Calculated lattice parameter a and density of crystals of the Cu3Au type

Calculations with PBE+D3(BJ) in GPAW gave the lattice parameter a and density of 6 crystals of the Cu3Au type. The table below shows the results. Unlike the other values, the mean atomic mass follows directly from the formula.

```
crystal  a (Å)  mean atomic mass (u)  density (g/cm³)
NaZn3    4.065                 54.78             5.42
NaPb3    4.851                161.15             9.37
Al3Cu    3.875                 36.12             4.12
NaGe3    4.224                 60.22             5.31
LaPb3    4.893                190.13            10.78
Cu3Au    3.734                 96.90            12.36
```

The smallest lattice parameter a is found for Cu3Au, with 3.734 Å. The largest is found for LaPb3, with 4.893 Å. The lattice parameter a and the mean atomic mass tend to rise together. A larger lattice parameter a usually goes with a higher mean atomic mass. The tendency does not hold for NaZn3 and Cu3Au. The lattice parameter a of NaZn3 is larger: 4.065 Å against 3.734 Å. But its mean atomic mass is lower: 54.78 u against 96.90 u.